The table lists the band gaps of 10 crystals of two elements, calculated with G0W0@LDA in ABINIT 10.8.3. Before these calculations, PBEsol relaxes the crystal structures. The mean atomic mass does not come from the calculations. It follows from the formula.

| crystal | structure | band gap (eV) | mean atomic mass (u) |
|---|---|---|---|
| Li2O | Pn-3m | 4.75 | 10.0 |
| LiF | rock salt | 13.99 | 13.0 |
| Na2O | antifluorite | 4.07 | 20.7 |
| Na2S | antifluorite | 4.27 | 26.0 |
| Na2Se | antifluorite | 3.36 | 41.7 |
| CuCl | rock salt | 1.64 | 49.5 |
| SiGe | P3m1 | 0.69 | 50.4 |
| Na2Te | antifluorite | 3.37 | 57.9 |
| Rb2S | antifluorite | 3.62 | 67.7 |
| MgTe | P6_422 | 2.68 | 76.0 |

The band gap ranges from 0.69 eV for SiGe to 13.99 eV for LiF. In most pairs of crystals, the one with the higher mean atomic mass has the smaller band gap. Compare Rb2S with CuCl: Rb2S has the higher mean atomic mass (67.7 u versus 49.5 u) but the larger band gap (3.62 eV versus 1.64 eV). MgTe and SiGe also break the tendency: MgTe has the higher mean atomic mass (76.0 u against 50.4 u), yet its band gap is larger than that of SiGe (2.68 eV against 0.69 eV). The series Na2O 4.07 eV, Na2S 4.27 eV, Na2Se 3.36 eV, Na2Te 3.37 eV replaces one element by the next member of its group, and the band gap changes direction along the way.